Table of formation energy, volume per atom, maximum atomic spin moment and density, crystals with the spinel structure that contain oxygen

For 16 crystals with the spinel structure that contain oxygen, the formation energy, volume per atom, maximum atomic spin moment and density were calculated with r2SCAN in VASP. The values are given below.

| crystal | formation energy (eV/atom) | volume per atom (Å³) | max. spin moment of an atom (μB) | density (g/cm³) |
|---|---|---|---|---|
| Al2CoO4 | −2.7834 | 9.5 | 2.6 | 4.440 |
| V2AlO4 | −2.8085 | 10.2 | 2.2 | 4.494 |
| Al2CuO4 | −2.5569 | 9.4 | 0.7 | 4.585 |
| Ti2CoO4 | −2.6573 | 10.8 | 2.4 | 4.799 |
| TiFe2O4 | −2.1942 | 10.8 | 3.6 | 4.917 |
| MgNi2O4 | −1.6335 | 9.9 | 1.0 | 4.949 |
| Cr2CoO4 | −2.1442 | 10.4 | 2.9 | 5.199 |
| TiNi2O4 | −2.1358 | 10.3 | 1.6 | 5.281 |
| TiCu2O4 | −1.7310 | 10.5 | 0.7 | 5.400 |
| GeFe2O4 | −1.5864 | 10.5 | 3.6 | 5.592 |
| MnNi2O4 | −1.4436 | 10.0 | 3.7 | 5.630 |
| CoNi2O4 | −1.1714 | 9.6 | 2.4 | 5.909 |
| Co2GeO4 | −1.4563 | 10.1 | 2.7 | 5.971 |
| Co2NiO4 | −1.2742 | 9.2 | 1.6 | 6.198 |
| In2NiO4 | −1.4623 | 12.7 | 1.6 | 6.595 |
| In2CuO4 | −1.3910 | 12.8 | 0.6 | 6.641 |

The maximum atomic spin moment ranges from 0.6 μB for In2CuO4 to 3.7 μB for MnNi2O4. In this set, the density and the maximum atomic spin moment appear unrelated. Split by whether they contain copper, the crystals give mean maximum atomic spin moments of 0.7 μB (3 crystals) and 2.5 μB (the rest). TiFe2O4 (density 4.917 g/cm³, maximum atomic spin moment 3.6 μB) and MgNi2O4 (density 4.949 g/cm³, maximum atomic spin moment 1.0 μB) match in the one property but not in the other.